**Crystals of space group C2/c: formation energy and density of states near the Fermi level**

We calculated the formation energy and density of states near the Fermi level of 8 crystals of space group C2/c. The method was PBEsol, and the program was Quantum ESPRESSO. The mean atomic mass in the table comes from the formula alone. No calculation was needed for it.

```
crystal  mean atomic mass (u)  formation energy (eV/atom)  DOS within 0.2 eV of the Fermi level (states/eV per atom)
TiSiGe                   49.5                      -0.576                                                      0.362
ZrSiGe                   64.0                      -0.644                                                      0.320
In2GeO2                  66.9                      -0.724                                                      0.250
AgS                      70.0                      -0.018                                                      0.358
Fe2Pd                    72.7                       0.062                                                      0.893
VNiPt                   101.6                      -0.454                                                      0.773
CuAu2                   152.5                      -0.016                                                      0.293
AuPt3                   195.6                       0.047                                                      1.241
```

Crystals with a higher density of states near the Fermi level tend to have a higher formation energy. The trend is not strict. Compare TiSiGe with CuAu2. The density of states near the Fermi level is 0.362 states/eV per atom for TiSiGe and 0.293 states/eV per atom for CuAu2. The formation energy, however, is -0.576 eV/atom for TiSiGe and -0.016 eV/atom for CuAu2, so that of TiSiGe is lower. The density of states near the Fermi level of TiSiGe (0.362 states/eV per atom) is close to that of AgS (0.358 states/eV per atom). The formation energy, however, is -0.576 eV/atom for TiSiGe and -0.018 eV/atom for AgS.